Using SIESTA 5.4.2 with revPBE+D3(BJ), the volume per atom and minimum direct gap were calculated for 10 crystals that contain zinc, and the results are gathered in the table.

| crystal | structure | volume per atom (Å³) | minimum direct gap (eV) |
|---|---|---|---|
| Mg3ZnO4 | P4/mmm | 9.5 | 3.676 |
| ZnS | wurtzite | 19.7 | 2.618 |
| MgZnO2 | P-6m2 | 11.4 | 2.249 |
| ZnGeN2 | Pna2_1 | 11.5 | 1.963 |
| ZnPb3O4 | P4mm | 18.0 | 1.749 |
| Zn3TeSeS | Cm | 23.5 | 1.356 |
| ZnAu2O4 | I4_1/amd | 14.0 | 1.117 |
| ZnSiN2 | P3m1 | 10.4 | 0.926 |
| ZnSiN2 | R3m | 10.4 | 0.836 |
| Cu2ZnSnS4 | I-4 | 19.7 | 0.384 |

Knowing the volume per atom of a crystal here tells us little about its minimum direct gap. Among these crystals, Zn3TeSeS has the largest volume per atom at 23.5 Å³, while Mg3ZnO4 has the smallest at 9.5 Å³. Splitting the table helps here: the 3 crystals that contain sulfur average 21.0 Å³ in volume per atom, the remaining ones 12.2 Å³.